Computed minimum optical phonon frequency and band gap for crystals of space group Amm2

For 14 crystals of space group Amm2, we calculated the minimum optical phonon frequency and band gap with GFN1-xTB, using tblite, and the results are collected in the table below.

```
crystal	min. optical phonon at Γ (cm⁻¹)	band gap (eV)
B4AsP2N	165.70	0.6
TiSi3C4	161.78	1.0
B4AsP3	157.40	1.8
Si3SnC4	139.93	1.6
ZrSi3C4	115.41	1.2
HfSi3C4	104.67	1.2
Si3Ge4Sn	35.11	0.0
Ge7Sn	34.99	0.0
TaSi3Ge4	25.66	0.0
GaB5As2N4	-234.74	0.0
AlB5As6	-252.25	0.0
AlB5P6	-290.60	0.0
InB5P6	-359.85	0.0
Ge5C3	-780.34	0.0
```

The minimum optical phonon frequency and the band gap largely move together, so a higher minimum optical phonon frequency mostly comes with a larger band gap. Compare B4AsP2N with Si3SnC4. The minimum optical phonon frequency is higher for B4AsP2N (165.70 cm⁻¹ against 139.93 cm⁻¹), but the band gap of B4AsP2N is smaller (0.6 eV against 1.6 eV). Along TiSi3C4 161.78 cm⁻¹, ZrSi3C4 115.41 cm⁻¹, HfSi3C4 104.67 cm⁻¹, a series in which a single element moves down its group, the minimum optical phonon frequency decreases step by step.

In the phonon table, negative frequencies stand for imaginary modes, which indicate that the structure is not stable in this form.